Crystals that contain barium: formation energy and density of states near the Fermi level

For this comparison I took 17 crystals that contain barium and calculated their formation energy and density of states near the Fermi level with PBE, using GPAW 26.7.0. No calculation lies behind the mean atomic mass. The formula fixes it.

```json
[
  {"crystal": "Ba2ZrNbO6 (Fm-3m)", "formation energy (eV/atom)": -3.05, "DOS within 0.2 eV of the Fermi level (states/eV per atom)": 0.22, "mean atomic mass (u)": 55.5},
  {"crystal": "BaHfTi2O6 (P4/mmm)", "formation energy (eV/atom)": -2.66, "DOS within 0.2 eV of the Fermi level (states/eV per atom)": 0.49, "mean atomic mass (u)": 50.8},
  {"crystal": "BaMoO3 (cubic perovskite)", "formation energy (eV/atom)": -2.37, "DOS within 0.2 eV of the Fermi level (states/eV per atom)": 0.40, "mean atomic mass (u)": 56.3},
  {"crystal": "Ba2TiRuO6 (C2/m)", "formation energy (eV/atom)": -2.22, "DOS within 0.2 eV of the Fermi level (states/eV per atom)": 0.28, "mean atomic mass (u)": 52.0},
  {"crystal": "BaTiO2 (R3m)", "formation energy (eV/atom)": -2.08, "DOS within 0.2 eV of the Fermi level (states/eV per atom)": 0.66, "mean atomic mass (u)": 54.3},
  {"crystal": "BaNiSeO (Cmcm)", "formation energy (eV/atom)": -1.35, "DOS within 0.2 eV of the Fermi level (states/eV per atom)": 0.70, "mean atomic mass (u)": 72.7},
  {"crystal": "Ba2NbAlSe6 (P4/mmm)", "formation energy (eV/atom)": -1.16, "DOS within 0.2 eV of the Fermi level (states/eV per atom)": 0.31, "mean atomic mass (u)": 86.8},
  {"crystal": "Ba4BiSb (I4mm)", "formation energy (eV/atom)": -0.83, "DOS within 0.2 eV of the Fermi level (states/eV per atom)": 0.63, "mean atomic mass (u)": 146.7},
  {"crystal": "BaV2PbSe6 (P-6m2)", "formation energy (eV/atom)": -0.81, "DOS within 0.2 eV of the Fermi level (states/eV per atom)": 0.78, "mean atomic mass (u)": 92.0},
  {"crystal": "BaSrInBiSe6 (F-43m)", "formation energy (eV/atom)": -0.71, "DOS within 0.2 eV of the Fermi level (states/eV per atom)": 0.68, "mean atomic mass (u)": 102.3},
  {"crystal": "BaRu2As2 (I4/mmm)", "formation energy (eV/atom)": -0.67, "DOS within 0.2 eV of the Fermi level (states/eV per atom)": 0.37, "mean atomic mass (u)": 97.9},
  {"crystal": "BaSb2 (Cmmm)", "formation energy (eV/atom)": -0.65, "DOS within 0.2 eV of the Fermi level (states/eV per atom)": 0.54, "mean atomic mass (u)": 127.0},
  {"crystal": "BaLaZn2Ge2 (P-6m2)", "formation energy (eV/atom)": -0.59, "DOS within 0.2 eV of the Fermi level (states/eV per atom)": 0.44, "mean atomic mass (u)": 92.0},
  {"crystal": "BaScInSi2 (Cmmm)", "formation energy (eV/atom)": -0.33, "DOS within 0.2 eV of the Fermi level (states/eV per atom)": 0.51, "mean atomic mass (u)": 70.7},
  {"crystal": "BaNi2GePb (I4mm)", "formation energy (eV/atom)": -0.30, "DOS within 0.2 eV of the Fermi level (states/eV per atom)": 0.68, "mean atomic mass (u)": 106.9},
  {"crystal": "BaHg2TeC (P3m1)", "formation energy (eV/atom)": 0.20, "DOS within 0.2 eV of the Fermi level (states/eV per atom)": 0.06, "mean atomic mass (u)": 135.6},
  {"crystal": "Ba3Hf3Al2C2 (P-4m2)", "formation energy (eV/atom)": 0.29, "DOS within 0.2 eV of the Fermi level (states/eV per atom)": 0.53, "mean atomic mass (u)": 102.5}
]
```

Crystals with a higher mean atomic mass mostly turn out to have a higher formation energy as well. The rule does not hold for Ba4BiSb compared with BaScInSi2. Its mean atomic mass is higher (146.7 u versus 70.7 u), but its formation energy is lower (-0.83 eV/atom versus -0.33 eV/atom).